Below are 9 sheets that contain platinum with their mean nearest-neighbour distance and electron affinity. All values were calculated with LDA in GPAW.

```
crystal                                  form  mean nearest-neighbour distance (Å)  electron affinity (eV)
Zr2PtSnS8                        single layer                                2.438                    5.60
Pt2SnTe2Se2S2                    single layer                                2.474                    4.48
Pt2SnSe4S2                       single layer                                2.437                    4.48
Zr2PtSe6                         single layer                                2.555                    4.89
Pt2SnTe4S2                       single layer                                2.517                    4.42
PtO2           turned 180°, O over a deeper O                                2.000                    5.49
PtSe2                            single layer                                2.481                    4.56
PtS2                             single layer                                2.360                    4.78
Zr2PtSnSe8                       single layer                                2.561                    5.34
```

There is no obvious link between the mean nearest-neighbour distance and the electron affinity here. The mean nearest-neighbour distance is largest for Zr2PtSnSe8, at 2.561 Å, and smallest for PtO2, at 2.000 Å.